The table lists the shear modulus, density and elastic constant C33 of 10 crystals that contain gallium, calculated with PBE in the unnamed code.

| crystal | structure | shear modulus (GPa) | density (g/cm³) | C33 (GPa) |
|---|---|---|---|---|
| Sc3Ga2N5 | I4/mmm | 133 | 5.260 | 354 |
| YSc3GaN5 | R3m | 102 | 5.129 | 387 |
| Zn2AlGaIn2O8 | R3m | 61 | 5.851 | 253 |
| MgGa2P2 | R-3m | 41 | 3.791 | 132 |
| Al3GaIn2As6 | P3m1 | 33 | 4.512 | 127 |
| Ca6GaN5 | P6_3/mcm | 28 | 2.982 | 156 |
| GaIn2SbAs2 | P3m1 | 25 | 5.300 | 93 |
| MgGa2Sb2 | R-3m | 21 | 5.019 | 76 |
| GaIn2SbAs2 | P-3m1 | 19 | 6.575 | 77 |
| Ga2InAs2N | P3m1 | 16 | 5.426 | 143 |

Crystals with a higher shear modulus mostly have a higher elastic constant C33 as well. The tendency does not hold for GaIn2SbAs2 (P3m1) and Ga2InAs2N. Although GaIn2SbAs2 (P3m1) has the higher shear modulus, 25 GPa against 16 GPa, its elastic constant C33 of 93 GPa is lower than the 143 GPa of Ga2InAs2N. The 3 crystals that contain antimony have a mean elastic constant C33 of 82 GPa. The others average 222 GPa. PBE tends to overestimate volumes slightly. The densities are therefore slightly too low.